Below are lattice parameter a, phonon-limited resistivity at 300 K and electron–phonon coupling constant of 15 crystals of space group Cmmm that contain carbon. All values were calculated with PBEsol using the unnamed plane-wave code.

| crystal | a (Å) | resistivity from phonons at 300 K (μΩ cm) | electron–phonon coupling λ |
|---|---|---|---|
| V4C3 | 5.716 | 25 | 0.4 |
| Ti4CN3 | 5.976 | 14 | 0.5 |
| Ti4C3 | 6.063 | 21 | 0.3 |
| Ti4C3O | 6.076 | 15 | 0.4 |
| ZrTi3C4 | 6.217 | 16 | 0.2 |
| TiTa3C4 | 6.226 | 15 | 0.6 |
| ZrTa3C4 | 6.352 | 18 | 0.6 |
| ZrNb3C4 | 6.370 | 22 | 0.7 |
| Hf4CN3 | 6.407 | 12 | 0.5 |
| Zr4CN3 | 6.480 | 13 | 0.5 |
| Hf4C3O | 6.510 | 14 | 0.4 |
| Zr3TaC4 | 6.518 | 15 | 0.4 |
| Zr3NbC4 | 6.524 | 18 | 0.4 |
| ZrHf3C4 | 6.538 | 15 | 0.2 |
| HfTiC | 7.003 | 25 | 0.3 |

Knowing the lattice parameter a of an entry says little about its electron–phonon coupling constant in this table.